Calculated bulk modulus, formation energy and Debye temperature of crystals of three elements

For 13 crystals of three elements we list here the bulk modulus, formation energy and Debye temperature, which were obtained from calculations with PBE, carried out in VASP 6.6.1. Of the quantities in the table, only the mean atomic mass is not a calculated result, being given by the formula of each crystal.

```
crystal,bulk modulus (GPa),formation energy (eV/atom),mean atomic mass (u),elastic Debye temperature (K)
HfVO4 (Pc),197.12,-2.91,48.9,504.8
Ba2SnO4 (Pbam),88.80,-2.26,65.3,305.5
ZrCrN2 (P4/mmm),226.28,-1.04,42.8,706.3
Rb2WI6 (Fm-3m),9.13,-0.78,124.0,86.8
LiBiTe2 (R-3m),30.12,-0.52,117.8,175.4
Li2AgAs (Cmcm),37.17,-0.48,49.2,223.7
CuAg3Br4 (P-43m),31.26,-0.40,88.3,117.9
SiTeS (I2_12_12_1),18.36,-0.30,62.6,208.8
Al2CuAg (R3m),95.63,-0.04,56.3,338.9
NiPtRu2 (P4mm),256.70,0.02,114.0,436.3
Si3SnC4 (P-43m),186.27,0.08,31.4,831.2
Ni2AuIr (Pmmm),194.67,0.10,126.6,305.4
SiGe2C3 (Cm),166.27,0.44,34.9,758.7
```

Comparing the bulk modulus with the Debye temperature, one finds that the two mostly rise together, a higher bulk modulus going with a higher Debye temperature in most of the table. Compare NiPtRu2 and Si3SnC4. Although the bulk modulus of NiPtRu2 is higher (256.70 GPa against 186.27 GPa), its Debye temperature (436.3 K) is lower than the 831.2 K of Si3SnC4. Another departure occurs between HfVO4 and SiGe2C3. Here HfVO4 combines the higher bulk modulus, 197.12 GPa as against 166.27 GPa, with a Debye temperature of 504.8 K that is lower than that of SiGe2C3 (758.7 K). Of the crystals listed, Si3SnC4 has the highest Debye temperature, 831.2 K, and Rb2WI6 the lowest, at 86.8 K. Averaged over the 3 crystals that contain silicon, the Debye temperature comes to 599.6 K, compared with 320.1 K for the remainder.